Calculated c-axis product of resistivity and mean free path, c-axis Drude plasma energy and density of crystals that contain rhodium

The c-axis product of resistivity and mean free path, c-axis Drude plasma energy and density shown here for 10 crystals that contain rhodium come from PBEsol calculations run in the unnamed code.

| crystal | c-axis product of resistivity and mean free path (×10⁻¹⁶ Ω m²) | c-axis Drude plasma energy (eV) | density (g/cm³) |
|---|---|---|---|
| LaRh2B2C (I4/mmm) | 18.591 | 3.704 | 8.25 |
| LaRhGe3 (I4mm) | 18.590 | 3.948 | 7.88 |
| BaRh2As2 (I4/mmm) | 14.492 | 4.252 | 7.93 |
| CuAg2Rh (P4/mmm) | 12.969 | 4.864 | 10.92 |
| Ti2CuRh (P4/mmm) | 11.810 | 3.164 | 7.67 |
| Cu2PtRh (I4/mmm) | 6.934 | 4.927 | 13.65 |
| CuRh2 (I4/mmm) | 5.357 | 6.203 | 11.53 |
| RhRu (WC type) | 5.135 | 7.143 | 12.63 |
| RhRu (R-3m) | 4.769 | 8.801 | 12.62 |
| RhIr (R-3m) | 3.819 | 9.577 | 17.80 |

There is a general tendency here: the density is mostly higher where the c-axis Drude plasma energy is higher. RhRu (R-3m) doesn't follow this tendency: its c-axis Drude plasma energy is higher than that of Cu2PtRh (8.801 eV against 4.927 eV), yet its density is lower (12.62 g/cm³ against 13.65 g/cm³).